## Table of mean nearest-neighbour distance and surface energy for films with (0001) faces

Below are the mean nearest-neighbour distance and surface energy of 10 films with (0001) faces. The calculations used PBEsol as implemented in GPAW 26.7.0.

```
crystal        crystal structure    film  mean nearest-neighbour distance (Å)  surface energy (J/m²)
Si3N4(0001)               P6_3/m   5.8 Å                                1.670                    2.8
NbSi2(0001)               P6_222  11.0 Å                                2.574                    2.5
VSi2(0001)                P6_222  12.6 Å                                2.473                    2.4
Zr(0001)                  P6/mmm   8.3 Å                                2.941                    2.2
Ti(0001)                  P6/mmm   3.7 Å                                2.575                    2.1
Sn3N4(0001)               P6_3/m   8.6 Å                                2.007                    1.7
MoSn2(0001)               P6_222   9.9 Å                                2.757                    1.3
GaAs(0001)                  R-3m   6.7 Å                                2.397                    0.8
ZrCu2P2(0001)              P-3m1  18.3 Å                                2.334                    0.8
SnO2(0001)                P3_221  10.4 Å                                1.939                    0.6
```

The mean nearest-neighbour distance does not follow the surface energy in any clear way here. Of all entries, Si3N4(0001) has the highest surface energy (2.8 J/m²) and SnO2(0001) the lowest surface energy (0.6 J/m²). The 3 crystals that contain silicon have a mean surface energy of 2.6 J/m², the others a mean of 1.4 J/m².